Calculated work function and net spin moment per atom of films with (110) faces

This table covers 12 films with (110) faces. The columns give work function and net spin moment per atom, calculated with LDA in VASP. The crystal structures were relaxed beforehand with PBE, a different method.

```
crystal,crystal structure,film,work function (eV),net moment per atom (μB)
MnCo2Ni(110),Pmm2,8.2 Å,5.07,1.681
Fe(110),bcc,22.0 Å,5.12,2.203
VFeSb(110),half-Heusler,8.2 Å,4.62,0.004
Fe2NiRu(110),P4/mmm,8.4 Å,5.09,1.560
AlFe3(110),Fm-3m,8.1 Å,5.00,1.565
FeCoPd2(110),Pmmm,8.7 Å,5.26,1.384
Fe3Si(110),Fm-3m,9.9 Å,5.09,1.318
MnFeCoPt(110),P4mm,8.2 Å,5.11,2.169
FeCoNi2B2(110),Fmm2,7.3 Å,4.98,0.550
FeCo(110),CsCl type,12.1 Å,5.14,2.212
TiCrN2(110),P4/mmm,8.4 Å,3.78,0.624
ScTaFeCo(110),P4mm,8.7 Å,4.34,0.000
```

The net spin moment per atom is largest for FeCo(110) (2.212 μB) and smallest for ScTaFeCo(110) (0.000 μB). A larger work function mostly goes with a larger net spin moment per atom. Compare FeCoPd2(110) and MnCo2Ni(110). For FeCoPd2(110), the work function is 5.26 eV, for MnCo2Ni(110) it is 5.07 eV. So the work function of FeCoPd2(110) is larger. But the net spin moment per atom of FeCoPd2(110), 1.384 μB, is smaller than that of MnCo2Ni(110), 1.681 μB. Fe3Si(110) and AlFe3(110) likewise do not follow the tendency. For Fe3Si(110), the work function is 5.09 eV. For AlFe3(110), it is 5.00 eV. The net spin moment per atom is 1.318 μB for Fe3Si(110) and 1.565 μB for AlFe3(110). So Fe3Si(110) has the larger work function, but its net spin moment per atom is smaller. Fe(110) and Fe3Si(110) almost match in work function (5.12 eV, 5.09 eV). In net spin moment per atom they differ clearly (2.203 μB, 1.318 μB).